For 6 crystals with the cubic perovskite structure that contain oxygen, the Poisson's ratio, formation energy, longitudinal speed of sound and transverse speed of sound were calculated with LDA, using CP2K 2026.2, and are collected in the table.

| crystal | Poisson's ratio | formation energy (eV/atom) | longitudinal speed of sound (km/s) | transverse speed of sound (km/s) |
|---|---|---|---|---|
| YAlO3 | 0.213 | -3.6082 | 8.84 | 5.3 |
| LaAlO3 | 0.217 | -3.6587 | 7.89 | 4.7 |
| AlInO3 | 0.292 | -2.1469 | 7.15 | 3.9 |
| AlGaO3 | 0.323 | -1.8561 | 7.50 | 3.8 |
| YTiO3 | 0.355 | -3.3831 | 7.61 | 3.6 |
| PbTiO3 | 0.282 | -2.5709 | 6.37 | 3.5 |

- AlGaO3 shows the highest formation energy of the table and LaAlO3 the lowest.
- In general, the formation energy is lower where the longitudinal speed of sound is higher.
- An exception is seen for AlGaO3 and PbTiO3: AlGaO3 has the higher longitudinal speed of sound of the two (7.50 km/s against 6.37 km/s), yet its formation energy is higher (-1.8561 eV/atom against -2.5709 eV/atom).